Minimum direct gaps in crystals that contain phosphorus

I calculated the minimum direct gaps of 12 crystals that contain phosphorus with PBEsol+D3(BJ), using GPAW, and the table lists the results. The structures used here had been relaxed beforehand with r2SCAN, not with the method of the calculations themselves. Unlike the other columns, the mean atomic mass comes from the formula and not from any calculation.

```
crystal             mean atomic mass (u)  minimum direct gap (eV)
KPH2SeO3 (Cm)                      24.88                    3.974
AlGa3P4 (Cm)                       45.01                    1.756
SnAsPS6 (R3)                       46.33                    0.680
Al8Sb3As3P2 (P3m1)                 54.24                    0.170
Al2BAsP2 (I-4m2)                   33.61                    0.837
Al2Ga2InP5 (Cm)                    46.31                    1.748
AlGa2P3 (Cm)                       43.23                    1.482
InP (wurtzite)                     72.90                    0.555
GaInAsP (Cm)                       72.61                    0.358
AlIn2P3 (Imm2)                     58.26                    1.214
Ga2BAsP2 (I-4m2)                   47.85                    0.525
Al4SbAs2P (P-42m)                  51.31                    0.535
```

I find the largest minimum direct gap for KPH2SeO3 and the smallest for Al8Sb3As3P2, at 3.974 eV and 0.170 eV respectively. A larger minimum direct gap mostly goes with a lower mean atomic mass in this table.

Al2Ga2InP5 has a larger minimum direct gap than Al2BAsP2 (1.748 eV against 0.837 eV), yet its mean atomic mass is higher: 46.31 u against 33.61 u. Taking only the 6 crystals that contain arsenic, I get a mean minimum direct gap of 0.517 eV. For the rest the mean is 1.788 eV.